### Values of Young's modulus, elastic constant C44, formation energy and bulk modulus across crystals of space group P4mm

What follows are 9 crystals of space group P4mm with their Young's modulus, elastic constant C44, formation energy and bulk modulus. Every value comes from our own PBEsol calculations in VASP.

| crystal | Young's modulus (GPa) | C44 (GPa) | formation energy (eV/atom) | bulk modulus (GPa) |
|---|---|---|---|---|
| Cs2Mg2SbP | 37.2 | 11 | -0.603 | 20.72 |
| Rb2Mg2SbP | 40.1 | 12 | -0.583 | 24.09 |
| K2Mg2SbP | 44.3 | 13 | -0.597 | 27.08 |
| Na2Mg2SbP | 49.0 | 15 | -0.533 | 33.47 |
| TiPbSeO2 | 96.3 | 22 | -1.843 | 100.07 |
| NiPdSi2 | 119.3 | 101 | -0.528 | 178.96 |
| NiPdSiGe | 120.4 | 78 | -0.405 | 161.65 |
| NiPtSiGe | 158.6 | 76 | -0.429 | 176.46 |
| TaAlCoIr | 298.0 | 138 | -0.602 | 243.16 |

The elastic constant C44 ranges from 11 GPa for Cs2Mg2SbP up to 138 GPa for TaAlCoIr. On the whole, the elastic constant C44 goes up as the bulk modulus goes up. Expect some exceptions. Take NiPtSiGe (bulk modulus 176.46 GPa, elastic constant C44 76 GPa) and NiPdSiGe (bulk modulus 161.65 GPa, elastic constant C44 78 GPa). The first has the higher bulk modulus, but its elastic constant C44 is lower, which goes against the trend. The 4 crystals that contain phosphorus have a mean elastic constant C44 of 13 GPa. The others average 83 GPa. For Na2Mg2SbP 15 GPa, K2Mg2SbP 13 GPa, Rb2Mg2SbP 12 GPa, Cs2Mg2SbP 11 GPa, where one element steps down its group, the elastic constant C44 drops steadily from one member to the next.